# Table of maximum gap near the Fermi level and maximum atomic spin moment for point defects in crystals that contain antimony

This table reports calculated maximum gap near the Fermi level and maximum atomic spin moment for 12 point defects in crystals that contain antimony. The calculations were made with PBE+D3(BJ) in VASP.

| crystal | crystal structure | defect | max. gap near the Fermi level (eV) | max. spin moment of an atom (μB) |
|---|---|---|---|---|
| SbI3Cl8 | P-1 | 16.7% Se | 0.6 | 0.178 |
| SbBr3 | R-3 | Sn-doped, cell of 32 atoms | 1.5 | 0.264 |
| AgSbBr4 | P2/m | Ag vacancy, cell of 23 atoms | 1.4 | 0.215 |
| SbSeI | Pnma | Bi-doped, cell of 24 atoms | 0.6 | 0.135 |
| Sb2TeSeS | R3m | Si-doped, cell of 35 atoms | 0.3 | 0.159 |
| BiSbN2F2 | C2/c | Sb vacancy, cell of 23 atoms | 1.0 | 0.633 |
| BiSbTeSe2 | R3m | Ti-doped, cell of 35 atoms | 0.7 | 0.605 |
| Sb2Se3 | Pnma | 6.25% Ti | 0.6 | 0.664 |
| Sb2Te2Se | R-3m | 12.5% Ti | 0.2 | 0.707 |
| Bi3SbTe4Se2 | R3m | Mn-doped, cell of 30 atoms | 0.4 | 3.797 |
| Sb2S3 | Pnma | 4.17% P | 0.8 | 0.221 |
| Sb2SeSI2 | P2_1/m | 12.5% Te | 0.8 | 0.318 |

Across this set, the maximum atomic spin moment gives no reliable indication of the maximum gap near the Fermi level. The maximum atomic spin moment ranges from 0.135 μB for Bi-doped SbSeI to 3.797 μB for Mn-doped Bi3SbTe4Se2.